The maximum atomic spin moment and formation energy shown below were computed for 15 crystals of four elements using r2SCAN in VASP. Whether all of these crystals can be prepared is not something these calculations can show, and a number of them exist only on paper.

| crystal | structure | max. spin moment of an atom (μB) | formation energy (eV/atom) |
|---|---|---|---|
| ZrFe2PbO6 | R32 | 4.121 | -1.98 |
| LaMnAsO | P4/nmm | 3.981 | -2.24 |
| BaYFe2O5 | P4/mmm | 3.856 | -2.56 |
| CsIn2MoF6 | Fm-3m | 2.549 | -2.24 |
| Ta2NbCr3N6 | P31m | 2.234 | -0.75 |
| Ti2NbMoO8 | C222 | 2.187 | -2.88 |
| Sr2GaOsO6 | Fm-3m | 2.072 | -2.29 |
| BaNaVF6 | P312 | 1.858 | -3.56 |
| Zr2NbVO8 | I-4 | 1.830 | -3.29 |
| K4Mg3NiF12 | Im-3m | 1.768 | -3.37 |
| HfTi2MoO8 | Imm2 | 1.560 | -3.13 |
| Co3Pd2RuSi3 | Amm2 | 1.433 | -0.43 |
| TiNbV2O8 | Cmmm | 1.413 | -2.92 |
| LaMgTiO4 | I4mm | 0.940 | -2.94 |
| AlRuBi2O6 | R-3m | 0.787 | -1.61 |

Within this table, the formation energy and the maximum atomic spin moment show no clear relation to each other. Of all entries, ZrFe2PbO6 shows the largest maximum atomic spin moment and AlRuBi2O6 the smallest.